Below are the ionisation energy, electron affinity and band gap for 6 films with (100) faces, calculated with PBE as implemented in VASP 6.6.1. The crystal structures were relaxed beforehand with PBEsol.

| crystal | crystal structure | film | ionisation energy (eV) | electron affinity (eV) | band gap (eV) |
|---|---|---|---|---|---|
| SiO2(100) | rutile | 12.6 Å | 8.6 | 3.84 | 4.72 |
| MgSiO3(100) | C2/m | 15.5 Å | 6.5 | 3.20 | 3.28 |
| Li2ScInO4(100) | I-4m2 | 4.2 Å | 5.3 | 2.83 | 2.47 |
| LaTaSi2O8(100) | I-4m2 | 3.4 Å | 6.7 | 4.89 | 1.79 |
| LiBeAs(100) | P4/nmm | 3.7 Å | 3.9 | 2.47 | 1.41 |
| Cd2Pb3Te5(100) | C2/m | 19.2 Å | 4.8 | 4.38 | 0.45 |

Crystals with a higher ionisation energy tend to have a larger band gap as well, though the trend is not strict. One pair that goes against the trend is LaTaSi2O8(100) and MgSiO3(100). The ionisation energy is 6.7 eV for LaTaSi2O8(100) and 6.5 eV for MgSiO3(100), while the band gap is 1.79 eV and 3.28 eV, so the band gap of LaTaSi2O8(100) is smaller despite its higher ionisation energy.

SiO2(100) has the highest ionisation energy in the table at 8.6 eV, while LiBeAs(100) has the lowest at 3.9 eV. The 3 crystals that contain silicon have a mean ionisation energy of 7.3 eV, against 4.7 eV for the rest.